What follows is a table of 6 crystals of space group F222 that contain germanium together with their electron–phonon coupling constant and lattice parameter b. The values are not measured but calculated, using r2SCAN as implemented in the unnamed plane-wave code. The calculations leave open whether all of the crystals considered can be made, and a number of them exist only on paper.

| crystal | electron–phonon coupling λ | b (Å) |
|---|---|---|
| TiNbSi2Ge2 | 0.23 | 8.5073 |
| TiWSi2Ge2 | 0.41 | 8.5569 |
| TiVSi2Ge2 | 0.21 | 8.2900 |
| TiSiGe | 0.34 | 8.4333 |
| ZrTiSi2Ge2 | 0.39 | 8.6591 |
| TaSiGe | 0.38 | 8.6943 |

Comparing the lattice parameter b with the electron–phonon coupling constant, one finds that the two mostly rise together, a larger lattice parameter b going with a larger electron–phonon coupling constant in most of the table. Compare TaSiGe and TiWSi2Ge2. Although the lattice parameter b of TaSiGe is larger (8.6943 Å against 8.5569 Å), its electron–phonon coupling constant (0.38) is smaller than the 0.41 of TiWSi2Ge2. The largest electron–phonon coupling constant in the table belongs to TiWSi2Ge2 and the smallest to TiVSi2Ge2, the two values being 0.41 and 0.21.